For 8 point defects in crystals that contain nitrogen we calculated the change in volume per atom, maximum gap near the Fermi level and substitution energy with PBEsol, using the unnamed code. The results are collected in the table below.

| crystal | crystal structure | defect | change in volume (%) | max. gap near the Fermi level (eV) | substitution energy (eV) |
|---|---|---|---|---|---|
| YSc3AlN5 | Cm | Mg-doped, cell of 30 atoms | -0.3 | 0.415 | 3.36 |
| Ba2ZnAsN | P2_1/m | In-doped, cell of 40 atoms | 1.1 | 0.489 | 0.80 |
| AlN | zinc blende | Ni-doped, cell of 54 atoms | 0.1 | 1.439 | 5.16 |
| Al2GaInN4 | Cm | Mg-doped, cell of 32 atoms | 1.3 | 1.805 | 2.89 |
| Si2N2O | Cmc2_1 | V-doped, cell of 40 atoms | 1.4 | 2.005 | 2.11 |
| ScN | zinc blende | Al-doped, cell of 32 atoms | -1.8 | 2.258 | 1.04 |
| MgGa2SiN4 | I-42m | Ge-doped, cell of 40 atoms | 0.8 | 2.577 | 2.42 |
| GaAlN2 | Cm | Ge-doped, cell of 36 atoms | 1.1 | 2.687 | 2.59 |

Knowing the change in volume per atom of a crystal in this set does not tell you much about its substitution energy. Splitting the table by whether the crystals contain gallium gives a mean change in volume per atom of 1.1 % for those 3 crystals and 0.1 % for the rest. The largest change in volume per atom in the table belongs to V-doped Si2N2O, and the smallest change in volume per atom belongs to Al-doped ScN.